Table of point defects in crystals that contain barium with their gap between filled and empty levels and substitution energy

Here we compare 8 point defects in crystals that contain barium by their gap between filled and empty levels and substitution energy. All values come from calculations with PBEsol in CP2K 2026.2.

| crystal | crystal structure | defect | gap between filled and empty levels (eV) | substitution energy (eV) |
|---|---|---|---|---|
| Ba2Ge | Pnma | Al-doped, cell of 24 atoms | 0.000 | 1.6 |
| Ba2TiSnO6 | Fm-3m | Sb-doped, cell of 40 atoms | 0.000 | 7.2 |
| Ba2NaLiH6 | Fm-3m | Pb-doped, cell of 40 atoms | 0.000 | 3.6 |
| Ba2ZrTiO6 | P4mm | N-doped, cell of 40 atoms | 0.000 | 5.2 |
| Ba3ZnN2O | P4/mmm | As-doped, cell of 28 atoms | 0.733 | 0.2 |
| BaTi2PbO6 | I4mm | Zr-doped, cell of 30 atoms | 1.779 | −0.7 |
| BaGeB2O6 | R-3 | S-doped, cell of 40 atoms | 3.183 | 3.7 |
| Ba2SiO4 | Pnma | Sn-doped, cell of 28 atoms | 3.385 | 6.2 |

Across the table, the gap between filled and empty levels and the substitution energy vary without any evident connection. Of all entries, Sb-doped Ba2TiSnO6 has the highest substitution energy, at 7.2 eV, and Zr-doped BaTi2PbO6 the lowest substitution energy, at −0.7 eV.